Calculations with r2SCAN+rVV10 in the unnamed plane-wave code gave the maximum zone-centre phonon frequency without LO shift, minimum direct gap and minimum optical phonon frequency listed here. The table holds 13 crystals that contain hafnium.

```
crystal    structure  max. phonon at Γ, no LO shift (cm⁻¹)  minimum direct gap (eV)  min. optical phonon at Γ (cm⁻¹)
Zr3HfSe8       P-3m1                                   260                      0.8                             59.7
ZrHf2TiS8       P2/m                                   344                      0.9                             36.2
HfSe2       P6_3/mmc                                   236                      1.1                             16.9
HfSnS4          P2/m                                   334                      1.1                             47.9
HfSeS          P-3m1                                   324                      1.3                             15.5
HfSe2      CdI2 type                                   221                      1.8                            106.5
HfS2       CdI2 type                                   335                      2.2                            158.1
HfGeSn2O8         Pm                                   813                      2.9                             43.6
SrHfAl2O6     P4/mmm                                   871                      3.2                           −211.9
HfTiPb2O6       P4mm                                   789                      3.3                             40.5
Sr2HfPbO6      Fm-3m                                   830                      3.3                           −188.6
CaHfAl2O6     P4/mmm                                   858                      3.4                           −207.3
HfO2       CdI2 type                                   569                      5.4                            283.4
```

Compare minimum direct gap and maximum zone-centre phonon frequency without LO shift. In most cases, the crystal with the larger minimum direct gap also has the higher maximum zone-centre phonon frequency without LO shift. Compare HfSe2 (CdI2 type) with ZrHf2TiS8. HfSe2 (CdI2 type) has the larger minimum direct gap: 1.8 eV against 0.9 eV. Its maximum zone-centre phonon frequency without LO shift is lower, though: 221 cm⁻¹ against 344 cm⁻¹. Look for negative values in the phonon table. Each one is an imaginary frequency. Where one appears, the structure is not stable in this form.